### Band gap, density, formation energy and volume per atom of crystals that contain strontium

For 14 crystals that contain strontium, the band gap, density, formation energy and volume per atom were calculated with r2SCAN using the unnamed plane-wave code. The values are given below.

| crystal | structure | band gap (eV) | density (g/cm³) | formation energy (eV/atom) | volume per atom (Å³) |
|---|---|---|---|---|---|
| SrB2C2 | I4/mcm | 0.56 | 3.73 | -0.42 | 11.85 |
| Sr3Cu2PbO6 | C2 | 0.94 | 6.56 | -1.98 | 14.61 |
| Sr2NiTeO6 | I4/m | 1.80 | 6.14 | -2.13 | 12.37 |
| SrZn3Cu2 | P6/mmm | 0.00 | 6.61 | -0.18 | 17.20 |
| SrIrGe3 | I4mm | 0.00 | 8.16 | -0.58 | 20.25 |
| SrSn2Sb2 | P-3m1 | 0.00 | 5.55 | -0.32 | 34.00 |
| SrHfO3 | P4/mbm | 4.31 | 7.61 | -3.64 | 13.71 |
| Sr2ZrNbO6 | P4/mmm | 0.00 | 5.51 | -3.30 | 13.72 |
| SrGe4 | I4/mmm | 0.00 | 5.55 | -0.17 | 22.63 |
| Sr2Ca2Sb2O | Imm2 | 1.25 | 4.31 | -1.82 | 28.37 |
| SrCdPF | P4/nmm | 1.71 | 5.13 | -2.02 | 20.23 |
| SrTi2SnO6 | P4/mmm | 1.77 | 5.52 | -2.90 | 11.97 |
| SrGa2Ag3 | P6/mmm | 0.00 | 7.31 | -0.23 | 20.85 |
| Sr5TeSe4 | I4/m | 2.53 | 4.54 | -2.30 | 32.24 |

A larger band gap mostly goes together with a lower formation energy in this table. Exceptions exist, such as Sr2Ca2Sb2O compared with Sr2ZrNbO6. The band gap of Sr2Ca2Sb2O (1.25 eV) is larger than that of Sr2ZrNbO6 (0.00 eV), but its formation energy (-1.82 eV/atom) is higher than -3.30 eV/atom.